# Calculated maximum shift of a host atom and defect formation energy of hydrogen interstitials

The calculations used PBE as implemented in GPAW 26.7.0. They were carried out for 8 hydrogen interstitials. The table gives the resulting maximum shift of a host atom and defect formation energy.

```
crystal   crystal structure                                                                      defect  max. shift of a host atom (Å)  defect formation energy (eV)
SiGe2C3                  Cm                                            H interstitial, cell of 37 atoms                          0.092                          1.78
Al                      fcc                                            H interstitial, cell of 28 atoms                          0.105                          0.83
MoSi2                P6_222                                            H interstitial, cell of 28 atoms                          0.150                          1.96
Tl3Br2Cl              P-6m2  H interstitial, −2.4% biaxial strain in the (0001) plane, cell of 25 atoms                          0.302                          1.98
GeO2               P4_12_12                                            H interstitial, cell of 25 atoms                          0.354                          1.17
Si3Ge                P2_1/m                                            H interstitial, cell of 33 atoms                          0.446                          1.47
SiGe5                  Imm2                                            H interstitial, cell of 31 atoms                          0.496                          1.37
BAs                wurtzite                                            H interstitial, cell of 37 atoms                          0.596                          2.18
```

A crystal's defect formation energy gives no clear hint of its maximum shift of a host atom in this set. The H interstitial in BAs has the highest defect formation energy of the table, 2.18 eV. The H interstitial in Al has the lowest, 0.83 eV.